**Mean nearest-neighbour distance and bulk modulus for a set of crystals that contain silicon**

Listed below are the calculated mean nearest-neighbour distance and bulk modulus of 9 crystals that contain silicon. The calculations were done with HSE06 in VASP 6.6.1.

```
crystal,mean nearest-neighbour distance (Å),bulk modulus (GPa)
CdSiSb2 (I-42d),2.647,52.10
SiSn (P6_3mc),2.596,65.40
In2CdSiAs4 (I-42m),2.470,60.27
Mg2SiSnAs4 (I-4),2.455,59.94
Ga2CdSiAs4 (I-42m),2.422,70.54
Nb2Co2SiGe (P-4m2),2.419,212.36
SiC (P6_3mc),1.880,233.24
Zr2SiGeO8 (I-4m2),1.755,221.14
Hf2SiGeO8 (I-4m2),1.750,233.29
```

Looking down the table, one sees that the mean nearest-neighbour distance mostly runs opposite to the bulk modulus: crystals with a higher bulk modulus usually have a smaller mean nearest-neighbour distance. SiSn is an exception to this trend: its bulk modulus is higher than that of Mg2SiSnAs4 (65.40 GPa against 59.94 GPa), yet its mean nearest-neighbour distance is larger (2.596 Å against 2.455 Å). The largest mean nearest-neighbour distance in the table belongs to CdSiSb2, with 2.647 Å, and the smallest mean nearest-neighbour distance to Hf2SiGeO8, with 1.750 Å.

Not all of these crystals are necessarily possible to make. Calculations like these cannot settle that, and some are known only on paper.